Outward shift of the neighbours, maximum shift of a host atom, defect formation energy and maximum gap near the Fermi level of point defects in crystals that contain tellurium from calculation

Here I collect 7 point defects in crystals that contain tellurium and give their outward shift of the neighbours, maximum shift of a host atom, defect formation energy and maximum gap near the Fermi level, each calculated with PBE using VASP.

```json
[
  {"crystal": "Si2TeS3", "crystal structure": "C2", "defect": "S-on-Te antisite, cell of 36 atoms", "mean outward shift of neighbours (Å)": -0.150, "max. shift of a host atom (Å)": 0.232, "defect formation energy (eV)": -0.861, "max. gap near the Fermi level (eV)": 2.27},
  {"crystal": "CdPb5TeS5", "crystal structure": "Cm", "defect": "Pb vacancy (site 3 of 5), cell of 23 atoms", "mean outward shift of neighbours (Å)": 0.061, "max. shift of a host atom (Å)": 0.203, "defect formation energy (eV)": 2.740, "max. gap near the Fermi level (eV)": 1.13},
  {"crystal": "ZnTe", "crystal structure": "wurtzite", "defect": "Zn vacancy, +1% biaxial strain in the (0001) plane, cell of 35 atoms", "mean outward shift of neighbours (Å)": -0.116, "max. shift of a host atom (Å)": 0.177, "defect formation energy (eV)": 2.332, "max. gap near the Fermi level (eV)": 1.09},
  {"crystal": "Bi2Sb2Te3Se3", "crystal structure": "–", "defect": "Te vacancy (next to 3 Bi), sheet, cell of 19 atoms", "mean outward shift of neighbours (Å)": -0.059, "max. shift of a host atom (Å)": 0.161, "defect formation energy (eV)": 1.081, "max. gap near the Fermi level (eV)": 0.37},
  {"crystal": "Li3SbTe4", "crystal structure": "P-43m", "defect": "Li vacancy, cell of 31 atoms", "mean outward shift of neighbours (Å)": 0.131, "max. shift of a host atom (Å)": 0.132, "defect formation energy (eV)": 2.667, "max. gap near the Fermi level (eV)": 0.63},
  {"crystal": "Sc4Te3Se3", "crystal structure": "–", "defect": "Se vacancy (6-fold site), sheet, cell of 19 atoms", "mean outward shift of neighbours (Å)": 0.046, "max. shift of a host atom (Å)": 0.067, "defect formation energy (eV)": 3.917, "max. gap near the Fermi level (eV)": 0.35},
  {"crystal": "BiSb3Te3Se3", "crystal structure": "–", "defect": "Se-on-Te antisite (site 3 of 3), sheet, cell of 20 atoms", "mean outward shift of neighbours (Å)": -0.030, "max. shift of a host atom (Å)": 0.052, "defect formation energy (eV)": -0.162, "max. gap near the Fermi level (eV)": 0.52}
]
```

A larger maximum gap near the Fermi level usually goes with a larger maximum shift of a host atom here. The tendency does not hold for the Li vacancy in Li3SbTe4 and the Te vacancy in Bi2Sb2Te3Se3. The maximum gap near the Fermi level of the Li vacancy in Li3SbTe4 is 0.63 eV and that of the Te vacancy in Bi2Sb2Te3Se3 is 0.37 eV, but the maximum shift of a host atom of the Li vacancy in Li3SbTe4, 0.132 Å, is smaller than the 0.161 Å of the Te vacancy in Bi2Sb2Te3Se3. The defect energies assume that atoms are exchanged with the pure elements, and the defects carry no charge.